Lattice parameter a and density of crystals of space group P-4m2 that contain selenium

For 9 crystals of space group P-4m2 that contain selenium, we calculated the lattice parameter a and density with PBEsol in the unnamed plane-wave code, and the results are gathered in the table below.

| crystal | a (Å) | density (g/cm³) |
|---|---|---|
| HgPbSe2 | 4.5271 | 6.98 |
| ZrTiSe4 | 4.4984 | 5.74 |
| HfTiSe4 | 4.4818 | 6.88 |
| Zn6Te5Se | 4.2471 | 5.70 |
| Zn4Te3Se | 4.2231 | 5.67 |
| Zn6Te3SeS2 | 4.0838 | 5.32 |
| Sr2CdSe2F2 | 4.0519 | 5.30 |
| Al3CuAs2Se2 | 3.9692 | 4.26 |
| Zn2SeS | 3.8859 | 4.84 |

- Crystals with a larger lattice parameter a mostly have a higher density as well, although this is a tendency rather than a strict rule.
- Not every pair follows this. Although ZrTiSe4 has a larger lattice parameter a than HfTiSe4 (4.4984 Å against 4.4818 Å), its density is lower (5.74 g/cm³ against 6.88 g/cm³).
- For the density, the two extremes are HgPbSe2, at 6.98 g/cm³, and Al3CuAs2Se2, at 4.26 g/cm³.